## Crystals of space group R3m: calculated volume per atom and formation energy

The table below collects the calculated volume per atom and formation energy of 8 crystals of space group R3m, obtained with SevenNet-0 in SevenNet 0.13.0. Mean atomic masses are taken from the formula rather than from the calculations.

```
crystal   volume per atom (Å³)  mean atomic mass (u)  formation energy (eV/atom)
SiC                       10.5                  20.0                      -0.280
Mg4CdS5                   23.7                  37.0                      -1.256
AlGa3P4                   20.9                  45.0                      -0.482
Al7As6P                   23.1                  47.8                      -0.516
GaInCdO4                  13.3                  51.6                      -1.531
CdGeCO                    15.9                  53.3                       0.342
Zn4PbS5                   22.4                  62.9                      -0.704
SiGe2Sn                   25.5                  73.0                       0.057
```

Across these crystals, the mean atomic mass does not follow the formation energy in any evident way. Between GaInCdO4 and CdGeCO lies the full spread in formation energy, from -1.531 eV/atom to 0.342 eV/atom.